I calculated the electron–phonon coupling constant, density and basal-plane phonon-limited resistivity at 300 K of 9 crystals that contain nickel with PBEsol in the unnamed plane-wave code. The results are in the table.

```
crystal,electron–phonon coupling λ,density (g/cm³),basal-plane phonon-limited resistivity at 300 K (μΩ cm)
In2Ni3Pd (P-6m2),0.554,8.96,45.4
In2Ni3S2 (R-3m),0.262,7.13,27.3
Sr2NiCuP2 (P-6m2),0.208,5.06,13.5
InNi3 (I4/mmm),0.143,9.69,10.8
Ni3N (P6_322),0.247,8.32,40.2
LaNi2Si2 (I4/mmm),0.457,6.54,32.5
NiRuSi2 (P4mm),0.868,7.37,64.4
Ni4Mo (I4/m),0.307,9.79,36.2
In2Ni3Cu (P-6m2),0.185,8.41,17.2
```

NiRuSi2 has the largest electron–phonon coupling constant in the table (0.868). The smallest electron–phonon coupling constant belongs to InNi3 (0.143). Crystals with a higher basal-plane phonon-limited resistivity at 300 K mostly have a larger electron–phonon coupling constant as well, though not without exceptions. Not every pair follows the tendency. Ni3N has a higher basal-plane phonon-limited resistivity at 300 K than LaNi2Si2 (40.2 μΩ cm against 32.5 μΩ cm), yet its electron–phonon coupling constant of 0.247 is smaller than the 0.457 of LaNi2Si2.